Calculated mean nearest-neighbour distance and layer spacing for sheets that contain arsenic

This table covers 7 sheets that contain arsenic and gives mean nearest-neighbour distance and layer spacing for each. The values come from SevenNet-l3i5+D3(BJ) calculations run in SevenNet.

```
crystal,form,mean nearest-neighbour distance (Å),layer spacing (Å)
BiAsTeSe2,2 layers,2.808,9.33
As2Se3,3 layers,2.531,6.61
GeAs,2 layers,2.467,6.44
SbAsP2,3 layers,2.427,5.38
As2Te3,2 layers,2.734,6.99
Cd2AsBr,"parallel, Cd over Br",2.635,7.17
AsPO4,2 layers,1.595,4.08
```

The largest layer spacing belongs to BiAsTeSe2 (9.33 Å), and the smallest layer spacing to AsPO4 (4.08 Å). Layer spacing and mean nearest-neighbour distance go together, as a rule. A larger layer spacing mostly comes with a larger mean nearest-neighbour distance. Cd2AsBr and As2Te3 go against this. Cd2AsBr has the larger layer spacing (7.17 Å against 6.99 Å) but the smaller mean nearest-neighbour distance (2.635 Å against 2.734 Å).